The table below lists the density and lattice thermal conductivity at 300 K of 15 crystals of space group P-43m, as they were calculated with PBEsol in VASP.

```
crystal   density (g/cm³)  lattice thermal conductivity at 300 K (W/(m K))
Hg4TeS3              7.70                                                1
Hf3TiO8              9.37                                                4
BeCd3Se4             5.51                                                6
Ga4BiAs3             5.97                                               12
Mg3ZnS4              2.55                                               15
MgBe3Se4             3.99                                               27
Ga4As3P              5.04                                               33
GaAl3As4             4.09                                               39
Ga4AsP3              4.48                                               44
AlGa3P4              3.70                                               55
Be4TeSe3             4.57                                               55
Si4GeC3              3.64                                               68
Al3BN4               3.32                                              105
AlB3N4               3.44                                              141
Si3C5                3.28                                              233
```

Among the crystals of the table, Hf3TiO8 had the highest density, at 9.37 g/cm³, and Mg3ZnS4 the lowest, at 2.55 g/cm³. Where the lattice thermal conductivity at 300 K was higher, the density was mostly lower. This did not hold for Be4TeSe3 and Mg3ZnS4. The lattice thermal conductivity at 300 K of Be4TeSe3 was higher (55 W/(m K) against 15 W/(m K)), while its density was higher (4.57 g/cm³ against 2.55 g/cm³).